## Density and mean nearest-neighbour distance for crystals that contain oxygen: calculated values

We computed density and mean nearest-neighbour distance with PET-OMat-S+D3(BJ) in UPET 0.3.1 for 11 crystals that contain oxygen, and the table gives the results. The mean atomic mass column is not a result of the calculations but follows from the formula.

| crystal | structure | density (g/cm³) | mean atomic mass (u) | mean nearest-neighbour distance (Å) |
|---|---|---|---|---|
| BaCaHf2O6 | Pmm2 | 7.393 | 63.0 | 2.16 |
| Nd2SeO2 | P-3m1 | 6.883 | 79.9 | 2.51 |
| BaSrMnWO6 | F-43m | 6.751 | 56.0 | 2.16 |
| Sr2ScTaO6 | P4/mmm | 6.162 | 49.7 | 2.14 |
| Zr2TiO6 | Immm | 5.778 | 36.3 | 2.13 |
| SiGe3O8 | Immm | 5.653 | 31.2 | 1.84 |
| Y2SeO2 | P-3m1 | 5.621 | 57.8 | 2.41 |
| ZrGeO4 | C2/m | 4.791 | 38.0 | 1.85 |
| NbVO5 | Cm | 3.925 | 32.0 | 1.79 |
| Ca2Ti2MnO8 | C2/m | 3.784 | 27.6 | 1.97 |
| RbBe2BO3F2 | R32 | 2.921 | 22.3 | 1.61 |

For the mean nearest-neighbour distance, the extremes are Nd2SeO2 (2.51 Å) and RbBe2BO3F2 (1.61 Å). On the whole, the mean atomic mass follows the mean nearest-neighbour distance: a crystal with a larger mean nearest-neighbour distance usually has a higher mean atomic mass. The tendency does not hold for Ca2Ti2MnO8 compared with NbVO5. Although the mean nearest-neighbour distance of Ca2Ti2MnO8 is larger, at 1.97 Å against 1.79 Å, its mean atomic mass of 27.6 u is lower than the 32.0 u of NbVO5. The mean nearest-neighbour distance hardly separates BaCaHf2O6 (2.16 Å) from Zr2TiO6 (2.13 Å), while the mean atomic mass does: 63.0 u for BaCaHf2O6, 36.3 u for Zr2TiO6.

A word of caution: some of these crystals exist only on paper. Calculations of this kind don't show whether all of them can be made.